Surface energy and work function calculated for films with (100) faces

Using GPAW 26.7.0, we computed the surface energy and work function of 11 films with (100) faces at the r2SCAN level. The results are listed in the table.

| crystal | crystal structure | film | surface energy (J/m²) | work function (eV) |
|---|---|---|---|---|
| TiRuO4(100) | P-42_1m | 7.0 Å | 1.44 | 6.5 |
| RuO2(100) | rutile | 4.5 Å | 1.73 | 5.5 |
| ZrSiSe(100) | P4/nmm | 3.6 Å | 1.01 | 4.7 |
| TiSiGe(100) | Fdd2 | 4.9 Å | 1.15 | 4.7 |
| NiCu5(100) | C2/m | 3.8 Å | 1.83 | 4.5 |
| LaIrGe3(100) | I4mm | 4.4 Å | 1.12 | 4.3 |
| NiRuSiGe(100) | P2_1 | 13.9 Å | 2.04 | 4.3 |
| Al2Ru(100) | I4/mmm | 6.2 Å | 2.64 | 4.2 |
| TiSi(100) | Cmmm | 5.4 Å | 1.67 | 3.9 |
| Nb3MoCN2(100) | I4mm | 10.9 Å | 1.52 | 3.5 |
| YC2(100) | I4/mmm | 9.1 Å | 1.36 | 3.1 |

Values of the work function span the interval between 3.1 eV, found for YC2(100), and 6.5 eV, found for TiRuO4(100). No systematic correlation between the surface energy and the work function is apparent in these data. The 4 crystals that contain ruthenium have a mean work function of 5.1 eV, compared with 4.1 eV for the remaining crystals.